The table below lists the change in volume per atom and distance to the site's neighbours of 15 point defects in crystals that contain germanium, all calculated with PET-MAD-S 1.6+D3(BJ) in UPET 0.3.1.

```
crystal,crystal structure,defect,change in volume (%),mean distance to neighbours (Å)
ZnCu2GeSe2S2,Pmn2_1,12.5% I,3.25,2.6995
Si5Ge3C2,C2,"Sn-doped, cell of 30 atoms",1.74,2.2049
SiGe2,F222,"25% As, −1% biaxial strain in the (110) plane",1.67,2.4205
GeSn4Se5S5,P3m1,20% Cl,0.92,2.8087
TiSi2GeO8,Pm,"Ga-doped, cell of 48 atoms",0.81,1.9332
SiGe5N8,Pm,12.5% O,0.63,1.8701
Ge3N4,P6_3/m,6.25% O,0.26,1.9018
Co4Si3Ge,R3,6.25% Ni,0.21,2.5261
Si3Ge3N8,Pm,6.25% O,0.15,1.8587
MgGeAs2,I-42d,"Ga-doped, cell of 32 atoms",-0.25,2.4364
CdGeAs2,I-42d,12.5% Ga,-0.57,2.5206
ZnGeAs2,I-42d,12.5% Cu,-0.75,2.3514
ZrGeO4,Pmn2_1,"Ta-doped, cell of 24 atoms",-1.34,1.9894
Cu2HgGeS4,I-42m,"Zn-doped, cell of 32 atoms",-1.67,2.3786
GeSn4C3,P-43m,"B-doped, cell of 32 atoms",-2.80,2.2057
```

We see no clear connection between the change in volume per atom and the distance to the site's neighbours across these crystals. The 3 crystals that contain nitrogen have a mean distance to the site's neighbours of 1.8769 Å, compared with 2.3729 Å for the rest.